## Calculated density of states near the Fermi level, work function, mean nearest-neighbour distance and surface energy for films that contain tungsten

The table lists the density of states near the Fermi level, work function, mean nearest-neighbour distance and surface energy of 9 films that contain tungsten. We calculate all values with r2SCAN in the unnamed plane-wave code.

| crystal | crystal structure | film | DOS within 0.2 eV of the Fermi level (states/eV per atom) | work function (eV) | mean nearest-neighbour distance (Å) | surface energy (J/m²) |
|---|---|---|---|---|---|---|
| NbWO4(100) | Cmmm | 7.0 Å | 0.70 | 5.32 | 1.94 | 1.521 |
| W2SiC(11-20) | P-6m2 | 10.4 Å | 0.41 | 4.52 | 2.22 | 2.699 |
| W2B(101) | I4/mcm | 9.0 Å | 0.51 | 4.35 | 2.32 | 3.511 |
| WP2(010) | C2/m | 7.9 Å | 0.47 | 4.92 | 2.38 | 1.899 |
| TaWSi4(010) | Cmmm | 8.0 Å | 0.32 | 4.33 | 2.53 | 2.255 |
| NiW(110) | P4/mmm | 9.4 Å | 0.82 | 4.39 | 2.55 | 3.013 |
| V4W3(001) | I4/mmm | 10.6 Å | 1.21 | 4.22 | 2.56 | 4.012 |
| W4Mo(0001) | R-3m | 18.2 Å | 0.44 | 4.17 | 2.65 | 3.786 |
| TaW6(010) | Fmmm | 6.7 Å | 0.83 | 4.92 | 2.70 | 3.502 |

The largest work function we find is that of NbWO4(100), 5.32 eV, and the smallest work function is that of W4Mo(0001), 4.17 eV. As a rule, the table shows a smaller work function for crystals whose surface energy is higher. The trend breaks for TaW6(010) and TaWSi4(010). Although the surface energy of TaW6(010) is higher (3.502 J/m², compared with 2.255 J/m² for TaWSi4(010)), the work function of TaW6(010) is larger (4.92 eV, compared with 4.33 eV).